# Table of elastic constant C11 and Poisson's ratio for crystals of space group P4mm

This report covers 8 crystals of space group P4mm. For each of them I calculated the elastic constant C11 and Poisson's ratio with PET-MAD-S 1.6 in UPET 0.3.1, and the table gives the values.

| crystal | C11 (GPa) | Poisson's ratio |
|---|---|---|
| TaWSi2Ge2 | 289.7 | 0.167 |
| Ca4ZnBi | 40.5 | 0.231 |
| MoTeO6 | 354.8 | 0.241 |
| PtRhRu2 | 492.6 | 0.270 |
| ReMoO6 | 338.9 | 0.278 |
| ZnIrRuSn | 296.8 | 0.301 |
| Cu2PtRh | 317.5 | 0.305 |
| NbAlPtRu | 245.5 | 0.352 |

I find the highest elastic constant C11 for PtRhRu2, at 492.6 GPa, and the lowest elastic constant C11 for Ca4ZnBi, at 40.5 GPa. In this table, the Poisson's ratio and the elastic constant C11 show no clear connection.